The 14 crystals that contain sulfur below are listed with their mean nearest-neighbour distance and density, computed by GFN1-xTB in tblite. Mean atomic masses are derived from the formulas, not from the calculations.

\begin{tabular}{lrrr}
\hline
crystal & mean nearest-neighbour distance (Å) & mean atomic mass (u) & density (g/cm³) \\
\hline
Pt2Se3S (C2/m) & 2.387 & 109.9 & 9.75 \\
NbWMo2S8 (Pmm2) & 2.428 & 60.4 & 5.85 \\
Nb2Mo2SeS7 (P3m1) & 2.454 & 56.8 & 5.48 \\
ZrWS4 (Pc) & 2.465 & 67.2 & 5.77 \\
WMoSe2S2 (Cm) & 2.469 & 83.6 & 7.63 \\
NbMo3Se2S6 (P3m1) & 2.470 & 60.9 & 5.70 \\
HfTi3S8 (P-4m2) & 2.472 & 48.2 & 4.49 \\
NbMo2Se3S3 (P3m1) & 2.491 & 68.7 & 6.35 \\
ZrS2 (I4\_1/amd) & 2.507 & 51.8 & 3.59 \\
Zr3HfSe2S6 (C2) & 2.518 & 66.9 & 4.53 \\
CaMo6S8 (R-3) & 2.529 & 58.2 & 5.45 \\
Mo6SbS8 (R-3) & 2.547 & 63.6 & 5.72 \\
Ag8S (Immm) & 2.577 & 99.4 & 8.17 \\
ZrS2 (fluorite) & 2.709 & 51.8 & 4.21 \\
\hline
\end{tabular}

The table shows a broad positive relation between density and mean atomic mass: a higher density usually accompanies a higher mean atomic mass. The trend does not hold for NbWMo2S8 relative to Zr3HfSe2S6: density 5.85 g/cm³ against 4.53 g/cm³, mean atomic mass 60.4 u against 66.9 u. The crystal with the higher density thus has the lower mean atomic mass. The lower density of Zr3HfSe2S6 compared with NbWMo2S8, in spite of heavier atoms, is due to the room the atoms take up. The volume per atom is 24.499 Å³ in Zr3HfSe2S6 and 17.151 Å³ in NbWMo2S8. Pt2Se3S has the highest density in the table, 9.75 g/cm³. The lowest is that of ZrS2 (I4_1/amd), 3.59 g/cm³. For the 4 members that contain zirconium, the mean density is 4.53 g/cm³. For all other members it is 6.46 g/cm³.